For 12 crystals of space group C2/m that contain nitrogen I calculated the maximum zone-centre phonon frequency without LO shift, longitudinal speed of sound and shear modulus with MACE-MPA-0, using MACE, and collected the results below.

| crystal | max. phonon at Γ, no LO shift (cm⁻¹) | longitudinal speed of sound (km/s) | shear modulus (GPa) |
|---|---|---|---|
| Hf5InN6 | 404 | 5.5 | 98.20 |
| Hf5TiN6 | 491 | 6.0 | 133.79 |
| Zr2Hf3TiN6 | 515 | 6.6 | 132.96 |
| Sr2LaTaN4 | 563 | 5.5 | 78.42 |
| ScAlIn2N4 | 565 | 7.1 | 105.17 |
| Ti2NbVN4 | 567 | 8.0 | 129.30 |
| CrW3Mo2N6 | 621 | 7.3 | 188.91 |
| Sc5GaN6 | 629 | 9.0 | 135.13 |
| TaNb2CN2 | 643 | 6.6 | 78.06 |
| Ta2V2CN3 | 714 | 6.2 | 136.30 |
| YAl4N5 | 723 | 8.2 | 100.96 |
| Al6GaInN8 | 756 | 9.3 | 154.60 |

As a rule, though with exceptions, the longitudinal speed of sound is higher where the maximum zone-centre phonon frequency without LO shift is higher. This does not hold for Ta2V2CN3 and Ti2NbVN4, though: the maximum zone-centre phonon frequency without LO shift of Ta2V2CN3 is higher (714 cm⁻¹ compared with 567 cm⁻¹), yet its longitudinal speed of sound is lower than that of Ti2NbVN4 (6.2 km/s compared with 8.0 km/s). TaNb2CN2 and CrW3Mo2N6 are another exception: TaNb2CN2 has the higher maximum zone-centre phonon frequency without LO shift (643 cm⁻¹ against 621 cm⁻¹), yet its longitudinal speed of sound is lower (6.6 km/s against 7.3 km/s). A similar maximum zone-centre phonon frequency without LO shift doesn't mean a similar longitudinal speed of sound. Sr2LaTaN4 has 563 cm⁻¹ and ScAlIn2N4 has 565 cm⁻¹, but their longitudinal speed of sound comes out at 5.5 km/s and 7.1 km/s.